Scope: 11 crystals that contain hafnium. Quantities: density, formation energy and mean nearest-neighbour distance. Method: PBEsol, run in Quantum ESPRESSO 7.5. The column for mean atomic mass follows directly from each formula and involves no calculation of the crystal.

| crystal | structure | mean atomic mass (u) | density (g/cm³) | formation energy (eV/atom) | mean nearest-neighbour distance (Å) |
|---|---|---|---|---|---|
| ZrHf2NbSe8 | P-4m2 | 97.74 | 7.2 | -0.885 | 2.6419 |
| Ba2HfTiO6 | P4/mmm | 59.70 | 7.3 | -3.343 | 2.1690 |
| Hf3Si3N8 | Imm2 | 52.27 | 7.8 | -1.227 | 1.8708 |
| Hf2TiNbO8 | I-42m | 52.15 | 8.2 | -3.204 | 1.9747 |
| HfVO4 | P2_1 | 48.90 | 8.2 | -2.920 | 1.9382 |
| Hf4Ti4C5 | C2/m | 74.27 | 9.2 | -0.797 | 2.1583 |
| ZrHfMo4N6 | C2/m | 61.46 | 9.6 | -0.863 | 2.1231 |
| HfWO4 | P2_1/c | 71.05 | 10.0 | -2.604 | 2.0075 |
| Zr2Hf2CN3 | C2/m | 74.18 | 10.4 | -1.759 | 2.2626 |
| Hf3N4 | Fd-3m | 84.50 | 10.7 | -1.784 | 2.1077 |
| Hf3V2N5 | R-3m | 70.74 | 11.5 | -1.611 | 2.1515 |

The extremes of mean nearest-neighbour distance are 2.6419 Å for ZrHf2NbSe8 and 1.8708 Å for Hf3Si3N8. Sorting by mean nearest-neighbour distance shows a tendency: a larger mean nearest-neighbour distance is usually paired with a higher mean atomic mass.

Ba2HfTiO6 departs from the tendency relative to Hf3N4: a larger mean nearest-neighbour distance (2.1690 Å against 2.1077 Å) with a lower mean atomic mass (59.70 u against 84.50 u). ZrHfMo4N6 and Hf3N4 have nearly the same mean nearest-neighbour distance (2.1231 Å and 2.1077 Å) but clearly different mean atomic masses (61.46 u and 84.50 u).